Using VASP 6.6.1 and LDA, we obtained the maximum shift of a host atom and maximum gap near the Fermi level of 7 point defects in crystals that contain potassium, listed in the table that follows.

```
crystal   crystal structure                                      defect  max. shift of a host atom (Å)  max. gap near the Fermi level (eV)
RbKIBr                  R3m          Rb-on-K antisite, cell of 28 atoms                          0.086                               3.679
KMgSb                P4/nmm                Sb vacancy, cell of 23 atoms                          0.103                               0.576
RbKSn2O3               R-3m                Rb vacancy, cell of 27 atoms                          0.122                               1.008
CsKO           half-Heusler          K-on-Cs antisite, cell of 48 atoms                          0.184                               1.738
K2TaNbO6             P4/mmm  O vacancy (next to 2 Ta), cell of 29 atoms                          0.193                               1.835
KLaTi2O6             P4/mmm   O vacancy (site 2 of 3), cell of 39 atoms                          0.232                               2.248
K2Se           antifluorite           Se interstitial, cell of 25 atoms                          0.496                               1.268
```

The Se interstitial in K2Se has the largest maximum shift of a host atom in the table, at 0.496 Å, and the Rb-on-K antisite in RbKIBr has the smallest maximum shift of a host atom, at 0.086 Å. We find no clear relation between the maximum shift of a host atom and the maximum gap near the Fermi level in this table.